# Memo on distance to the site's neighbours and change in volume per atom of point defects in crystals that contain barium

Below are the distance to the site's neighbours and change in volume per atom for 14 point defects in crystals that contain barium. All values come from MACE-MPA-0 calculations that I ran in MACE.

<table>
<tr><th>crystal</th><th>crystal structure</th><th>defect</th><th>mean distance to neighbours (Å)</th><th>change in volume (%)</th></tr>
<tr><td>BaLi2MgP2O8</td><td>P-3</td><td>As-doped, cell of 42 atoms</td><td>1.7193</td><td>1.352</td></tr>
<tr><td>Ba2CaOsO6</td><td>Fm-3m</td><td>16.7% N</td><td>1.7399</td><td>2.365</td></tr>
<tr><td>BaSc2Se4O12</td><td>P-1</td><td>Ga-doped, cell of 38 atoms</td><td>1.7857</td><td>1.534</td></tr>
<tr><td>BaNi2As2O8</td><td>R-3</td><td>Al-doped, cell of 52 atoms</td><td>1.9297</td><td>0.523</td></tr>
<tr><td>Ba2TiNbO6</td><td>P4/mmm</td><td>N-doped, cell of 40 atoms</td><td>1.9860</td><td>1.290</td></tr>
<tr><td>BaSrTa2O6</td><td>P4/mmm</td><td>16.7% N</td><td>2.0373</td><td>-0.147</td></tr>
<tr><td>KBa2Nb3O9</td><td>P-3m1</td><td>11.1% W</td><td>2.1416</td><td>0.530</td></tr>
<tr><td>BaZrO3</td><td>R-3m</td><td>25% Bi, −2% biaxial strain in the (111) plane</td><td>2.1827</td><td>1.897</td></tr>
<tr><td>Ba2LaRuO6</td><td>R-3</td><td>Se-doped, cell of 30 atoms</td><td>2.4476</td><td>4.233</td></tr>
<tr><td>BaAl2P2</td><td>P6_3/mmc</td><td>25% Ge</td><td>2.4703</td><td>3.355</td></tr>
<tr><td>Ba2PbO4</td><td>I4/mmm</td><td>12.5% F</td><td>2.5153</td><td>4.810</td></tr>
<tr><td>BaGaCu2</td><td>R-3m</td><td>12.5% Ge</td><td>2.5263</td><td>-0.092</td></tr>
<tr><td>BaLi4Se2I2</td><td>P4/mmm</td><td>Bi-doped, cell of 36 atoms</td><td>2.7224</td><td>0.641</td></tr>
<tr><td>Ba2ZrNbO6</td><td>P4/mmm</td><td>Ag-doped, cell of 40 atoms</td><td>3.0361</td><td>-0.846</td></tr>
</table>

Ag-doped Ba2ZrNbO6 has the largest distance to the site's neighbours in the table, at 3.0361 Å, and As-doped BaLi2MgP2O8 the smallest distance to the site's neighbours, at 1.7193 Å. I see no clear relation between distance to the site's neighbours and change in volume per atom in this table. Mean distance to the site's neighbours: 2.1383 Å for the 11 crystals that contain oxygen, 2.5730 Å for the others.